Listed here are 11 crystals that contain sulfur together with their Debye temperature, elastic constant C12 and volume per atom, each obtained from a MACE-MPA-0 calculation in MACE 0.3.16.

| crystal | structure | elastic Debye temperature (K) | C12 (GPa) | volume per atom (Å³) |
|---|---|---|---|---|
| HfS | WC type | 396.36 | 87.7 | 17.16 |
| BaPbSO2 | P4/mmm | 245.77 | 50.3 | 20.47 |
| In2CdS4 | I-4 | 223.66 | 24.2 | 26.97 |
| CuSiAsS | R3m | 328.20 | 52.5 | 19.43 |
| ScInS2 | R3m | 267.75 | 22.8 | 22.88 |
| CdPb2S3 | P-3m1 | 194.45 | 46.0 | 24.79 |
| BaMgS2 | R-3m | 266.33 | 47.0 | 25.25 |
| ScAl2InS6 | R3 | 389.71 | 69.2 | 19.64 |
| Mg2PbS3 | P-3m1 | 334.75 | 42.8 | 20.82 |
| Zn4CdTeS4 | R3m | 257.00 | 39.9 | 23.14 |
| Cr3FeS8 | R-3 | 541.53 | 29.4 | 14.96 |

The volume per atom and the Debye temperature tend to move in opposite directions: a larger volume per atom usually comes with a lower Debye temperature. For ScInS2 (volume per atom 22.88 Å³, Debye temperature 267.75 K) and BaPbSO2 (volume per atom 20.47 Å³, Debye temperature 245.77 K), the tendency fails: the larger volume per atom belongs to ScInS2, yet its Debye temperature is higher. Averaged over the 3 crystals that contain cadmium, the volume per atom is 24.97 Å³, compared with 20.08 Å³ for the rest. The volume per atom is largest for In2CdS4 and smallest for Cr3FeS8, with values of 26.97 Å³ and 14.96 Å³.